Record of elastic constant C12 and elastic constant C13 for crystals of three elements

For 20 crystals of three elements, the elastic constant C12 and elastic constant C13 were calculated with PET-MAD-S 1.6 using UPET. The results are tabulated below.

\begin{tabular}{lrr}
\hline
crystal & C12 (GPa) & C13 (GPa) \\
\hline
SiSnPb (P3m1) & 27.15 & 35 \\
HgGeTe2 (R-3m) & 34.85 & 35 \\
Ta6NbC7 (R-3m) & 132.01 & 191 \\
TaMoSi2 (R-3m) & 106.80 & 137 \\
Al4P2S3 (P-6m2) & 75.50 & 34 \\
NaTlF4 (R-3m) & 61.10 & 45 \\
VGe2Sb (R3m) & 31.17 & 40 \\
AlInBi2 (R3m) & 26.53 & 22 \\
LuB2C2 (P4/mbm) & 200.80 & 45 \\
Sc2CN (P4/mmm) & 127.05 & 86 \\
Si5Sn3C6 (R3m) & 91.45 & 27 \\
Li2MgCd (P6\_3/mmc) & 43.11 & 5 \\
Ti5W3C4 (R3m) & 113.51 & 125 \\
YSc2P3 (P4/mmm) & 67.90 & 28 \\
MgZn4S5 (I-4m2) & 33.08 & 59 \\
Li4PH (I4\_1/a) & 18.46 & 12 \\
LaZn3Si2 (P6/mmm) & 64.75 & 61 \\
Ti2MoN3 (P-3m1) & 157.80 & 214 \\
Al3CuRu2 (P4/mmm) & 123.98 & 107 \\
MgTiB4 (P6/mmm) & 20.87 & 37 \\
\hline
\end{tabular}

Of the crystals in the table, Ti2MoN3 had the highest elastic constant C13 (214 GPa) and Li2MgCd the lowest elastic constant C13 (5 GPa). Crystals with a higher elastic constant C13 mostly had a higher elastic constant C12 as well. Against this tendency, the elastic constant C12 of MgZn4S5 (33.08 GPa) was lower than that of Si5Sn3C6 (91.45 GPa), even though MgZn4S5 had the higher elastic constant C13 (59 GPa against 27 GPa). Mean elastic constant C13: 125 GPa for the 3 crystals that contain titanium, 57 GPa for the others.